**Computed values of mean nearest-neighbour distance, maximum atomic spin moment, ionisation energy and electron affinity for films that contain copper**

For 6 films that contain copper, the mean nearest-neighbour distance, maximum atomic spin moment, ionisation energy and electron affinity were calculated with r2SCAN, using the unnamed code. The results are given in the table below.

| crystal | crystal structure | film | mean nearest-neighbour distance (Å) | max. spin moment of an atom (μB) | ionisation energy (eV) | electron affinity (eV) |
|---|---|---|---|---|---|---|
| Sr2FeCuSO3(100) | P4/nmm | 7.7 Å | 2.1414 | 3.9 | 3.53 | 3.37 |
| MgCuO3(0001) | R-3 | 9.1 Å | 1.9003 | 0.9 | 7.96 | 7.46 |
| LiCu2F5(001) | Cmcm | 14.6 Å | 1.8738 | 0.8 | 7.70 | 6.91 |
| Nb2Cu3O8(001) | P-1 | 5.8 Å | 1.8503 | 0.7 | 6.61 | 6.11 |
| CuWO4(001) | P2/c | 5.0 Å | 1.7935 | 0.7 | 7.67 | 6.54 |
| Zn2CuAs2O8(001) | P-1 | 12.6 Å | 1.7449 | 0.7 | 7.74 | 6.07 |

The highest ionisation energy in the table belongs to MgCuO3(0001), at 7.96 eV, and the lowest to Sr2FeCuSO3(100), at 3.53 eV. The electron affinity broadly follows the ionisation energy: where the ionisation energy is higher, the electron affinity is mostly larger too. An exception is found in Zn2CuAs2O8(001) and CuWO4(001): although the ionisation energy of Zn2CuAs2O8(001) is higher (7.74 eV against 7.67 eV), its electron affinity is smaller than that of CuWO4(001) (6.07 eV against 6.54 eV).